Calculations with PBEsol, run in the unnamed plane-wave code, gave the volume per atom and density of 9 crystals of space group Pmmm that contain manganese, which are listed in the table. No calculation was needed for the mean atomic mass, which followed from the formula.

| crystal | volume per atom (Å³) | mean atomic mass (u) | density (g/cm³) |
|---|---|---|---|
| MnPd2Pt2Ru3 | 13.78 | 120.1 | 14.48 |
| Ti3TaMn4 | 13.02 | 68.0 | 8.68 |
| Ti3NbMn4 | 13.00 | 57.0 | 7.28 |
| MnZnNiRh | 12.46 | 70.5 | 9.39 |
| MnFe3Co2Pt2 | 12.29 | 91.3 | 12.33 |
| MnCoNi2 | 10.66 | 57.8 | 9.01 |
| NbMnB4 | 8.37 | 31.8 | 6.32 |
| TaMnB4 | 8.35 | 46.5 | 9.26 |
| VMnB4 | 7.52 | 24.9 | 5.49 |

In this set, the volume per atom was largest for MnPd2Pt2Ru3, with 13.78 Å³, and smallest for VMnB4, with 7.52 Å³. Crystals with a larger volume per atom mostly had a higher mean atomic mass as well. Ti3TaMn4 did not follow this tendency. Its volume per atom was larger than that of MnFe3Co2Pt2 (13.02 Å³ against 12.29 Å³), yet its mean atomic mass was lower, at 68.0 u against 91.3 u. Splitting the table gave a mean volume per atom of 8.08 Å³ for the 3 crystals that contain boron and of 12.54 Å³ for the rest. For VMnB4 7.52 Å³, NbMnB4 8.37 Å³, TaMnB4 8.35 Å³, which differed only in one element taken from further down the same group, the volume per atom did not rise or fall consistently.